The table lists the Young's modulus, mean nearest-neighbour distance and bulk modulus of 6 crystals of space group Fm-3m, calculated with PW91 in SIESTA.

| crystal | Young's modulus (GPa) | mean nearest-neighbour distance (Å) | bulk modulus (GPa) |
|---|---|---|---|
| Li3As | 72.34 | 2.6694 | 36.86 |
| Cs2NaInF6 | 52.90 | 2.3689 | 37.96 |
| Li3Bi | 55.37 | 2.9247 | 29.00 |
| Li3P | 86.06 | 2.5966 | 44.30 |
| SrTi2PbO6 | 270.67 | 2.1383 | 183.88 |
| Cs2CaHgF6 | 58.17 | 2.4661 | 52.61 |

The mean nearest-neighbour distance ranges from 2.1383 Å for SrTi2PbO6 to 2.9247 Å for Li3Bi. As a rule, a higher bulk modulus goes with a smaller mean nearest-neighbour distance, though not in every case. Li3P and Cs2NaInF6 run against this tendency. Although the bulk modulus of Li3P is higher, 44.30 GPa as against 37.96 GPa, its mean nearest-neighbour distance (2.5966 Å) is larger than that of Cs2NaInF6 (2.3689 Å).